## Calculated defect formation energy, outward shift of the neighbours and maximum shift of a host atom for point defects in crystals that contain germanium

For 16 point defects in crystals that contain germanium, we calculated the defect formation energy, outward shift of the neighbours and maximum shift of a host atom with PET-OMat-S, using UPET 0.3.1. The results are collected in the following table.

```
crystal,crystal structure,defect,defect formation energy (eV),mean outward shift of neighbours (Å),max. shift of a host atom (Å)
CdGeAsN,P3m1,"Ge vacancy, cell of 35 atoms",3.76,0.466,0.47
Si5Ge3,Amm2,"Si vacancy (site 1 of 4), cell of 31 atoms",3.00,-0.205,0.42
Si9Ge5,R3m,"Ge vacancy (site 3 of 5), cell of 41 atoms",2.22,-0.342,0.40
Ti3TaSi3Ge,Pmm2,"Si-on-Ti antisite (site 3 of 3), cell of 32 atoms",1.55,0.036,0.36
Si3Ge3SnC,R3m,"Ge vacancy (site 1 of 3), cell of 31 atoms",2.71,-0.280,0.31
Ca6GeSnO2,Fm-3m,"Ca vacancy, cell of 29 atoms",1.80,0.136,0.27
Si2GeN4,I-42d,"N vacancy, cell of 27 atoms",3.66,-0.029,0.18
Si11Ge2Sn3,R3m,"Sn-on-Ge antisite (next to 1 Si and 3 Sn), cell of 48 atoms",0.64,0.149,0.15
Ta2W2Si7Ge,Imm2,"Si vacancy (site 3 of 7), cell of 23 atoms",2.22,-0.012,0.14
CaBe2Ge2,P4/nmm,"Ge vacancy (4-fold site), cell of 29 atoms",0.61,0.028,0.11
Rh6GePb,P-6m2,"Rh vacancy (site 1 of 2), cell of 23 atoms",0.83,-0.028,0.11
Si3GeO8,Cmmm,"Ge-on-Si antisite (site 1 of 2), cell of 24 atoms",3.21,0.068,0.08
Ge3N4,P6_3/m,"N vacancy (site 2 of 2), cell of 27 atoms",2.18,-0.061,0.07
Si2Ge3,R-3m,"Ge-on-Si antisite (next to 4 Ge), cell of 30 atoms",0.01,0.047,0.05
SiGe,P3m1,"Ge-on-Si antisite (site 1 of 4), cell of 32 atoms",0.05,0.038,0.04
Si7Ge,P-43m,"Ge-on-Si antisite (next to 1 Ge and 3 Si), cell of 32 atoms",0.05,0.040,0.04
```

In most cases, the crystal with the larger maximum shift of a host atom also has the higher defect formation energy. This does not hold for the Si-on-Ti antisite in Ti3TaSi3Ge and the Ge-on-Si antisite in Si3GeO8. The maximum shift of a host atom of the Si-on-Ti antisite in Ti3TaSi3Ge is larger (0.36 Å against 0.08 Å), but its defect formation energy of 1.55 eV is lower than the 3.21 eV of the Ge-on-Si antisite in Si3GeO8. The defects are neutral, and their energies are given for atoms exchanged with the pure elements.